Debye temperature, elastic constant C13 and static permittivity for a set of crystals that contain lutetium

The following table covers 8 crystals that contain lutetium. The Debye temperature, elastic constant C13 and static permittivity given there were calculated in the unnamed code with PBEsol. Calculations of this kind do not show whether all of these crystals can actually be made, and some of them exist only on paper.

| crystal | structure | elastic Debye temperature (K) | C13 (GPa) | static relative permittivity |
|---|---|---|---|---|
| LuScAs2O8 | I-4m2 | 499 | 105 | 12.17 |
| LuYV2O8 | I-4 | 476 | 106 | 16.75 |
| Lu2MgHfO6 | R3 | 416 | 86 | 15.01 |
| LuGaIn2O6 | P-6m2 | 394 | 105 | 28.34 |
| Lu2O3 | R-3c | 381 | 105 | 15.25 |
| Lu2CdSiO6 | R-3 | 378 | 64 | 15.11 |
| LaLuO3 | P-6m2 | 314 | 53 | 14.25 |
| RbLuAsI | R3m | 173 | 16 | 11.72 |

The static permittivity is highest for LuGaIn2O6 and lowest for RbLuAsI, at 28.34 and 11.72. There is a general tendency for the elastic constant C13 to be higher where the static permittivity is higher. An exception can be seen in Lu2CdSiO6, whose static permittivity (15.11) is higher than that of LuScAs2O8 (12.17), while its elastic constant C13 (64 GPa) is lower than that of LuScAs2O8 (105 GPa). For Lu2O3 and Lu2CdSiO6, the static permittivity hardly differs (15.25 against 15.11), while the elastic constant C13 differs clearly (105 GPa against 64 GPa).